For 11 crystals that contain titanium I calculated the formation energy, maximum atomic spin moment and degree of spin polarisation near the Fermi level with PBEsol, running the calculations in VASP 6.6.1. The results are in the table that follows. The mean atomic mass is given by the formula and does not depend on the calculations.

<table>
<tr><th>crystal</th><th>mean atomic mass (u)</th><th>formation energy (eV/atom)</th><th>max. spin moment of an atom (μB)</th><th>degree of spin polarisation (%)</th></tr>
<tr><td>LaSc2TiO6 (R3)</td><td>37.3</td><td>-3.3677</td><td>0.70</td><td>98.5</td></tr>
<tr><td>Rb3TiF6 (I4/mmm)</td><td>41.8</td><td>-2.9677</td><td>0.88</td><td>97.5</td></tr>
<tr><td>TiCoNiRu (F-43m)</td><td>66.6</td><td>-0.1595</td><td>1.75</td><td>57.5</td></tr>
<tr><td>TiFePb2O6 (P4/mmm)</td><td>61.4</td><td>-1.8031</td><td>2.68</td><td>52.8</td></tr>
<tr><td>La2TiCoS6 (Fm-3m)</td><td>57.7</td><td>-1.4225</td><td>0.53</td><td>28.8</td></tr>
<tr><td>Gd2TiN3 (Immm)</td><td>67.4</td><td>-1.6753</td><td>6.75</td><td>28.6</td></tr>
<tr><td>HfTi2Cr2N5 (R3m)</td><td>44.8</td><td>-1.3632</td><td>2.37</td><td>9.3</td></tr>
<tr><td>LaTiGe (P4/nmm)</td><td>86.5</td><td>-0.6475</td><td>0.11</td><td>3.2</td></tr>
<tr><td>Ti3Ag5 (P4/mmm)</td><td>85.4</td><td>0.0445</td><td>0.43</td><td>2.3</td></tr>
<tr><td>Ti4CrN5 (Immm)</td><td>31.3</td><td>-1.6756</td><td>2.07</td><td>2.1</td></tr>
<tr><td>Ti3W4 (I4mm)</td><td>125.6</td><td>0.2189</td><td>0.15</td><td>0.5</td></tr>
</table>

Crystals with a higher degree of spin polarisation near the Fermi level mostly have a lower formation energy. The tendency does not hold for TiCoNiRu and Ti4CrN5. The degree of spin polarisation near the Fermi level of TiCoNiRu is 57.5 % and that of Ti4CrN5 is 2.1 %, but the formation energy of TiCoNiRu, -0.1595 eV/atom, is higher than the -1.6756 eV/atom of Ti4CrN5. Of all the crystals here, LaSc2TiO6 has the highest degree of spin polarisation near the Fermi level (98.5 %), while Ti3W4 has the lowest (0.5 %).